For this report I calculated the band gaps of 7 crystals of two elements, using rev-vdW-DF2 in VASP, and the results are gathered in the table below. Before these calculations, the structures were relaxed using a different method, PBE. The mean atomic mass is fixed by the formula, so it is not one of the calculated results.

```
crystal    structure  band gap (eV)  mean atomic mass (u)
AuSn4           Ccce            0.0                 134.4
GeSn     zinc blende            0.0                  95.7
W3Mo            P2/m            0.0                 161.9
Si11Sn          Pmm2            0.2                  35.6
Si7Ge          P-43m            0.4                  33.7
SiC3            P3m1            1.1                  16.0
SnF2        P4_12_12            3.3                  52.2
```

In most cases a higher mean atomic mass goes with a smaller band gap. SnF2 goes against this. Its mean atomic mass is higher than that of Si7Ge (52.2 u against 33.7 u), yet its band gap is larger (3.3 eV against 0.4 eV).